We calculate the density, lattice parameter a and band gap of 7 crystals of space group I4/m with AM05, using VASP, and collect the results below. Unlike the other columns, the mean atomic mass follows from the formula rather than from the calculations.

```json
[
  {"crystal": "BaFe2S4", "density (g/cm³)": 4.57, "a (Å)": 7.4039, "band gap (eV)": 0.000, "mean atomic mass (u)": 53.9},
  {"crystal": "Sr2TiSnO6", "density (g/cm³)": 5.77, "a (Å)": 5.5986, "band gap (eV)": 2.995, "mean atomic mass (u)": 43.8},
  {"crystal": "Sr2SnPbO6", "density (g/cm³)": 7.01, "a (Å)": 5.7764, "band gap (eV)": 0.858, "mean atomic mass (u)": 59.7},
  {"crystal": "Sr2ZrSnO6", "density (g/cm³)": 5.88, "a (Å)": 5.7326, "band gap (eV)": 4.067, "mean atomic mass (u)": 48.1},
  {"crystal": "Sr2ZrTiO6", "density (g/cm³)": 5.32, "a (Å)": 5.6294, "band gap (eV)": 2.648, "mean atomic mass (u)": 41.0},
  {"crystal": "Ga2Te5", "density (g/cm³)": 5.90, "a (Å)": 7.9924, "band gap (eV)": 0.888, "mean atomic mass (u)": 111.1},
  {"crystal": "Sr2HfSnO6", "density (g/cm³)": 7.04, "a (Å)": 5.7103, "band gap (eV)": 4.139, "mean atomic mass (u)": 56.8}
]
```

Crystals with a larger lattice parameter a mostly have a higher mean atomic mass as well. Compare BaFe2S4 and Sr2SnPbO6. The lattice parameter a of BaFe2S4 is larger, 7.4039 Å against 5.7764 Å, yet its mean atomic mass of 53.9 u is lower than the 59.7 u of Sr2SnPbO6. Splitting the table, the 4 crystals that contain tin give a mean lattice parameter a of 5.7045 Å, the remaining ones 7.0086 Å.

AM05 usually gives band gaps smaller than the measured values.